**Crystals of two elements: calculated minimum direct gaps**

The values in the table were obtained from PBEsol+SOC calculations in GPAW and cover the minimum direct gaps of 13 crystals of two elements. The calculations started from crystal structures that had been relaxed with PBEsol. The column for mean atomic mass was filled in from the formulas, not from the calculations.

```
crystal	structure	mean atomic mass (u)	minimum direct gap (eV)
SnS	rock salt	75	0.20
MgTe	zinc blende	76	2.05
Si5Ge	I-4m2	36	0.46
SiGe5	I-4m2	65	0.37
GaP	wurtzite	50	1.32
GeSe2	I-42d	77	1.54
SnS	Pnma	75	0.77
LaBr3	P6_3/m	95	2.97
CaF2	fluorite	26	7.47
MgTe	wurtzite	76	2.09
MgF2	fluorite	21	6.89
GeS	R3m	52	0.22
BeTe	zinc blende	68	3.23
```

Comparing the minimum direct gap with the mean atomic mass gave no clear pattern for the crystals in the table. The minimum direct gap ranged from 0.20 eV for SnS (rock salt) to 7.47 eV for CaF2, so these two crystals had the smallest and the largest minimum direct gap in the set.